## Mean nearest-neighbour distance and minimum optical phonon frequency across crystals that contain oxygen

Here are 9 crystals that contain oxygen, each with its mean nearest-neighbour distance and minimum optical phonon frequency. The numbers come from calculations with SevenNet-0, run in SevenNet.

| crystal | mean nearest-neighbour distance (Å) | min. optical phonon at Γ (cm⁻¹) |
|---|---|---|
| TiPbSeO2 (P4/mmm) | 2.281 | −423.1 |
| Sr2LaNbO6 (P4/mmm) | 2.273 | −279.0 |
| CaFePb2O4 (Pmmm) | 2.203 | −221.7 |
| Ti2SnPbO6 (R32) | 2.105 | −189.9 |
| LaLuMgO4 (I4mm) | 2.051 | −139.8 |
| SnSiO4 (R-3m) | 1.694 | −111.7 |
| Sr2MoO4 (I4/mmm) | 2.157 | 71.4 |
| NaLiTaNbO6 (R3) | 1.986 | 116.2 |
| Li2HfWO6 (R3) | 1.978 | 130.3 |

The minimum optical phonon frequency spans a range from −423.1 cm⁻¹ for TiPbSeO2 to 130.3 cm⁻¹ for Li2HfWO6. In most cases, the crystals with the higher minimum optical phonon frequency show the smaller mean nearest-neighbour distance. Sr2MoO4 and LaLuMgO4 go against this tendency. Sr2MoO4 has the higher minimum optical phonon frequency, 71.4 cm⁻¹ against −139.8 cm⁻¹. Yet its mean nearest-neighbour distance is larger, 2.157 Å against 2.051 Å. The tendency also breaks down for NaLiTaNbO6 and SnSiO4. With 116.2 cm⁻¹, NaLiTaNbO6 has a higher minimum optical phonon frequency than SnSiO4, which has −111.7 cm⁻¹. Even so, the mean nearest-neighbour distance of NaLiTaNbO6 is larger, at 1.986 Å versus 1.694 Å. On average, the minimum optical phonon frequency is −278.2 cm⁻¹ for the 3 crystals that contain lead. For the rest, it is −35.4 cm⁻¹.

In the table, a negative frequency stands for an imaginary one. An imaginary frequency means the structure is not stable in this form.